## On the density, mean nearest-neighbour distance, net spin moment per atom and formation energy of crystals that contain selenium

The table below lists the density, mean nearest-neighbour distance, net spin moment per atom and formation energy of 6 crystals that contain selenium, as calculated with PBE in the unnamed plane-wave code.

| crystal | structure | density (g/cm³) | mean nearest-neighbour distance (Å) | net moment per atom (μB) | formation energy (eV/atom) |
|---|---|---|---|---|---|
| GdTlTeSe | R3m | 7.15 | 3.10 | 1.7 | −1.23 |
| ErTlTeSe | R3m | 7.48 | 3.07 | 0.7 | −1.14 |
| FeGe3Te2SeS | Pm | 5.28 | 2.62 | 0.5 | −0.03 |
| CaFe2Se4 | I4_1/amd | 5.03 | 2.52 | 0.0 | −0.48 |
| VCrSe4 | Imma | 5.51 | 2.50 | 0.5 | −0.53 |
| FeHSe2 | P-1 | 5.28 | 2.08 | 0.0 | −0.04 |

Crystals with a larger net spin moment per atom tended to have a higher density as well. One exception was GdTlTeSe, whose net spin moment per atom of 1.7 μB was larger than the 0.7 μB of ErTlTeSe, while its density, 7.15 g/cm³, was lower than that of ErTlTeSe, 7.48 g/cm³. The 3 crystals that contain tellurium had a mean net spin moment per atom of 1.0 μB, compared with 0.2 μB for the others. It is known that PBE tends to overestimate volumes slightly, and the densities are correspondingly slightly underestimated.